The table holds 17 crystals that contain tellurium. It lists their volume per atom and band gap. GPAW 26.7.0 was used to compute these with r2SCAN. Unlike the other values, the mean atomic mass is not computed. It comes from the formula alone.

| crystal | structure | volume per atom (Å³) | mean atomic mass (u) | band gap (eV) |
|---|---|---|---|---|
| Hg5Te4Se | Imm2 | 34.28 | 159.23 | 0.000 |
| RbAuTe | P6_3/mmc | 33.91 | 136.68 | 0.000 |
| HgZnTe2 | R-3m | 25.87 | 130.29 | 0.000 |
| GaHgTe2 | I4/mcm | 29.12 | 131.38 | 0.000 |
| Cu2GeTe3 | Imm2 | 26.74 | 97.09 | 0.000 |
| ScGeBiTe4 | I-4m2 | 31.62 | 119.57 | 0.000 |
| GaInTeSe | Fmmm | 28.58 | 97.78 | 0.000 |
| Hf2Sn2TeS7 | Cm | 24.75 | 78.87 | 0.234 |
| GeSnTe2 | Fd-3m | 29.25 | 111.63 | 0.239 |
| ZnAg2GeTe4 | I-4 | 30.34 | 108.02 | 0.414 |
| CdPbTe2 | I4/mcm | 30.35 | 143.70 | 0.460 |
| NaGaTe2 | I4/mcm | 29.02 | 86.98 | 0.564 |
| Ge3TeSeS | P3m1 | 23.93 | 76.09 | 0.577 |
| Ba2ZnTeO6 | Fm-3m | 13.51 | 56.36 | 1.603 |
| Rb2TeBr6 | Fm-3m | 35.58 | 86.44 | 2.144 |
| Cs2TeCl6 | Fm-3m | 32.19 | 67.35 | 2.887 |
| BaSrMgTeO6 | F-43m | 12.96 | 47.28 | 3.254 |

Compare NaGaTe2 with Rb2TeBr6. Their mean atomic masses are close, 86.98 u and 86.44 u. Their band gaps are not, 0.564 eV and 2.144 eV. Crystals with a higher mean atomic mass mostly have a smaller band gap. This is a tendency, not a strict rule. CdPbTe2 and Cu2GeTe3 go against this tendency. CdPbTe2 has the higher mean atomic mass, 143.70 u against 97.09 u. Yet its band gap is larger, 0.460 eV against 0.000 eV.